## Calculated volume per atom and formation energy of crystals of space group P3m1 that contain carbon

Listed below are 16 crystals of space group P3m1 that contain carbon together with their volume per atom and formation energy, as calculated with PBEsol in Quantum ESPRESSO. Unlike the other columns, the mean atomic mass is not calculated but read off from the formula.

```
crystal      volume per atom (Å³)  mean atomic mass (u)  formation energy (eV/atom)
Tl2CO                        18.2                   109                        0.54
HfTa3Al2C2                   14.6                   100                       −0.63
Hf3VC2N2                     11.4                    80                       −0.77
Hf2VCN2                      10.7                    75                       −1.42
CsRb3CuIrC4                  26.0                    69                        0.24
Ge11C                        21.0                    68                        0.23
VWCO                         11.3                    66                       −0.55
Nb2Mo2CO3                    10.8                    55                       −1.05
Nb2Mo2CN3                    10.3                    54                       −0.81
TiAl2Mo3C2                   13.1                    52                       −0.40
TaNbSi2C4                    12.1                    47                        0.03
TiTaSi2C4                    11.9                    42                       −0.06
ZrSi5Ge3C3                   14.6                    40                        0.04
SiGeC                        15.8                    38                        1.18
TaV2Si3C6                    11.2                    37                       −0.03
TiSi5C6                      10.7                    22                       −0.20
```

The volume per atom is largest for CsRb3CuIrC4 (26.0 Å³) and smallest for Nb2Mo2CN3 (10.3 Å³). Crystals with a higher formation energy mostly show a larger volume per atom too, even if a few do not follow this pattern. Compare TaV2Si3C6 with HfTa3Al2C2. Although TaV2Si3C6 has the higher formation energy (−0.03 eV/atom versus −0.63 eV/atom), its volume per atom of 11.2 Å³ is smaller than that of HfTa3Al2C2, which is 14.6 Å³. Averaged over the 3 crystals that contain nitrogen, the volume per atom is 10.8 Å³, compared with 14.7 Å³ for the remaining ones.

These results say nothing about whether the crystals can all be made. Some of them exist only on paper.